Effective electron mass and mean nearest-neighbour distance across crystals that contain potassium

For 16 crystals that contain potassium, I ran AM05 calculations in SIESTA and collected the effective electron mass and mean nearest-neighbour distance in the table below.

| crystal | structure | electron mass (mₑ) | mean nearest-neighbour distance (Å) |
|---|---|---|---|
| KCoO4 | I4_1/a | 2.373 | 1.84 |
| KTlSnF6 | P3m1 | 1.270 | 2.22 |
| KLaTi2O6 | I-42m | 0.976 | 2.08 |
| K8TiPbO8 | P1 | 0.921 | 2.27 |
| KNa2Ti2AgO6 | C2 | 0.648 | 2.05 |
| KNaSeO4 | P-3m1 | 0.580 | 1.93 |
| KF | rock salt | 0.551 | 2.68 |
| K4H3I | Pm-3m | 0.526 | 3.21 |
| KSbS2 | C2/c | 0.511 | 2.67 |
| KS | P-62m | 0.502 | 2.67 |
| KAlSiO4 | P31c | 0.484 | 1.84 |
| K4ICl3 | Pm-3m | 0.432 | 3.31 |
| K2BrCl | R-3m | 0.416 | 3.23 |
| KCaIBr2 | Pmma | 0.361 | 2.98 |
| K4HgP2 | R-3m | 0.293 | 2.90 |
| K4HgAsP | R3m | 0.273 | 2.95 |

There is a tendency for the effective electron mass to be smaller where the mean nearest-neighbour distance is larger. Compare K8TiPbO8 with KAlSiO4: at 2.27 Å against 1.84 Å, the mean nearest-neighbour distance of K8TiPbO8 is larger, while its effective electron mass of 0.921 mₑ is larger than the 0.484 mₑ of KAlSiO4. Of these crystals, 6 contain oxygen. Their mean effective electron mass is 0.997 mₑ, while the others have a mean of 0.513 mₑ.